In this experiment 10 point defects in crystals that contain zinc were calculated with PBE in Quantum ESPRESSO, and their gap between filled and empty levels and maximum shift of a host atom are set out below.

```
crystal     crystal structure                                                      defect  gap between filled and empty levels (eV)  max. shift of a host atom (Å)
MgZn3O4                   R3m                   O vacancy (site 1 of 4), cell of 31 atoms                                     1.279                          0.245
Mg3ZnO4                  R-3m                         Mg-on-Zn antisite, cell of 32 atoms                                     3.349                          0.026
CaZnF4                 I4_1/a                                 F vacancy, cell of 23 atoms                                     0.296                          0.304
Zn3Cd2SeS4                R3m  Zn-on-Cd antisite (next to 3 S and 1 Se), cell of 30 atoms                                     0.663                          0.233
ZnSe                 wurtzite                         Zn-on-Se antisite, cell of 36 atoms                                     0.000                          0.117
ZnHgSeS                   R3m                          Se-on-S antisite, cell of 28 atoms                                     0.100                          0.108
ZnCd3S4                 P-43m                           Cd interstitial, cell of 33 atoms                                     0.917                          0.194
Zn2SeS                  P-4m2                           Li interstitial, cell of 33 atoms                                     0.000                          0.105
LaZnSbO                P4/nmm                                Zn vacancy, cell of 31 atoms                                     0.000                          0.166
MgZnCd2Te4                I-4                         Cd-on-Zn antisite, cell of 32 atoms                                     1.107                          0.148
```

As far as this table goes, the maximum shift of a host atom does not follow the gap between filled and empty levels in any clear way.